## Calculated change in volume per atom and distance to the site's neighbours of point defects in crystals that contain potassium

For 7 point defects in crystals that contain potassium we collect here the change in volume per atom and distance to the site's neighbours, obtained from calculations with PBEsol in Quantum ESPRESSO.

```
crystal   crystal structure                      defect  change in volume (%)  mean distance to neighbours (Å)
RbKSe3                   P1  Te-doped, cell of 30 atoms                 1.628                             2.63
KCu4S3               P4/mmm  Br-doped, cell of 32 atoms                 3.971                             2.79
KCrS2                  R-3m                      25% Sr                -1.330                             2.96
K4AlCuF8               C2/m                     6.25% O                -3.453                             1.77
K3As               P6_3/mmc                    5.56% Ca                -0.173                             3.54
KLaIrO4                I4mm                       25% N                 1.474                             1.92
Rb2KFeF6              Fm-3m  Ba-doped, cell of 40 atoms                 2.397                             2.48
```

In this set, no crystal exceeds K3As with 5.56% Ca in distance to the site's neighbours (3.54 Å), and none falls below K4AlCuF8 with 6.25% O (1.77 Å). The distance to the site's neighbours does not follow the change in volume per atom in any recognisable way across this set.